**Comparison of phosphorus-doped crystals by change in volume per atom, maximum gap near the Fermi level and substitution energy**

We calculated the change in volume per atom, maximum gap near the Fermi level and substitution energy for 9 phosphorus-doped crystals using rev-vdW-DF2 in VASP 6.6.1, and the results are gathered in the table.

```
crystal    crystal structure                                                               defect  change in volume (%)  max. gap near the Fermi level (eV)  substitution energy (eV)
GeBiSbTe4                R3m                                            P-doped, cell of 28 atoms                 -2.52                               0.416                     0.944
Sb2Se3                  Pnma                                            P-doped, cell of 40 atoms                 -0.58                               0.668                     1.375
Ga2SeS                   R3m                                            P-doped, cell of 28 atoms                 -1.03                               0.665                     1.593
WTeSe                  P-6m2                                            P-doped, cell of 24 atoms                 -1.33                               0.390                     0.945
Ga2TeSe                  R3m  P-doped, −1.2% biaxial strain in the (0001) plane, cell of 28 atoms                 -2.43                               0.210                     1.160
PbSb2Te4                R-3m                                            P-doped, cell of 28 atoms                 -2.49                               0.353                     0.928
Mo2TeSeS2               P3m1                                            P-doped, cell of 24 atoms                 -2.15                               0.294                     0.023
MoTeSe                 P-3m1  P-doped, +1.2% biaxial strain in the (0001) plane, cell of 24 atoms                 -2.13                               0.334                     0.389
PtSn2S6                 C2/m                                            P-doped, cell of 27 atoms                 -3.00                               0.498                     1.711
```

As a rough rule in this set, the larger the maximum gap near the Fermi level, the higher the substitution energy, with some pairs breaking the pattern. Compare P-doped PbSb2Te4 with P-doped Ga2TeSe. The maximum gap near the Fermi level is 0.353 eV for P-doped PbSb2Te4 and 0.210 eV for P-doped Ga2TeSe, so P-doped PbSb2Te4 has the larger maximum gap near the Fermi level. Even so, its substitution energy is lower: 0.928 eV against 1.160 eV. For the 6 entries that contain tellurium, the maximum gap near the Fermi level averages 0.333 eV. For all other entries the average is 0.610 eV. At 0.668 eV, P-doped Sb2Se3 tops the table in maximum gap near the Fermi level, while P-doped Ga2TeSe sits at the bottom with 0.210 eV.

These are neutral defects. Any atom added or removed is taken from or given to the pure element.